Calculated band gaps of crystals of space group R-3 that contain oxygen

We calculated the band gaps of 9 crystals of space group R-3 that contain oxygen with r2SCAN, using VASP 6.6.1. The results are collected in the table. We took the crystal structures from an earlier relaxation with PBE. One column, the mean atomic mass, comes from the formula rather than from the calculations.

```
crystal    band gap (eV)  mean atomic mass (u)
Li8VO6               0.0                  13.5
Li8NbO6              0.0                  16.3
Li8TaO6              0.0                  22.2
MgFeO3               0.0                  25.6
TiMnO3               1.7                  30.2
Li2WGeO6             3.0                  36.6
Li2TaNbO6            3.2                  38.4
TiSn3O8              2.4                  44.3
La2WO6               3.3                  62.0
```

There is a tendency for the band gap to be larger when the mean atomic mass is higher. The tendency does not hold for TiSn3O8 and Li2WGeO6. With 44.3 u against 36.6 u, TiSn3O8 has the higher mean atomic mass, but with 2.4 eV against 3.0 eV, its band gap is smaller.